## Maximum atomic spin moment and density of states near the Fermi level of point defects in crystals that contain molybdenum, calculated values

Using PBE in GPAW, we calculated the maximum atomic spin moment and density of states near the Fermi level of 16 point defects in crystals that contain molybdenum, which the table below summarizes.

\begin{tabular}{lrrrr}
\hline
crystal & crystal structure & defect & max. spin moment of an atom (μB) & DOS within 0.4 eV of the Fermi level (states/eV per atom) \\
\hline
HfV2MoO8 & Cmmm & Nb-doped, cell of 24 atoms & 1.541 & 0.38 \\
NiMoSi & half-Heusler & Al-doped, cell of 24 atoms & 1.078 & 0.98 \\
FePt2MoSn2 & R3m & Pb-doped, cell of 24 atoms & 3.112 & 0.91 \\
WMoSi4 & P4/mmm & Mn-doped, cell of 24 atoms & 0.709 & 0.17 \\
Al2CoMo & P4/mmm & Fe-doped, cell of 32 atoms & 2.502 & 0.63 \\
AlMo3 & Pm-3n & Mn-doped, cell of 32 atoms & 2.705 & 0.54 \\
WMoN2 & P3m1 & 16.7\% V & 0.445 & 0.72 \\
Co6WMo & P-6m2 & 16.7\% Ni & 0.298 & 0.95 \\
CrAlMo & I4mm & Mo vacancy, cell of 26 atoms & 0.001 & 0.81 \\
WMoSi2Ge2 & P4mm & Mn-doped, cell of 24 atoms & 0.973 & 0.22 \\
Ti3Al2Mo3C4 & P3m1 & 11.1\% Mn & 2.354 & 0.45 \\
Mo & bcc & 6.25\% Fe & 2.290 & 0.71 \\
MoSnO4 & Cmmm & O interstitial, cell of 25 atoms & 1.311 & 0.28 \\
MoO2 & P4\_2/mnm & Mo vacancy, cell of 23 atoms & 1.583 & 0.49 \\
MoSiGe & I4mm & Mn-doped, cell of 27 atoms & 0.818 & 0.24 \\
Mo5Si3 & P6\_3/mcm & Cr-doped, cell of 32 atoms & 2.048 & 0.83 \\
\hline
\end{tabular}

Pb-doped FePt2MoSn2 has the largest maximum atomic spin moment in the table, and the Mo vacancy in CrAlMo has the smallest maximum atomic spin moment. Ordering the crystals by density of states near the Fermi level does not produce a recognizable trend in the maximum atomic spin moment.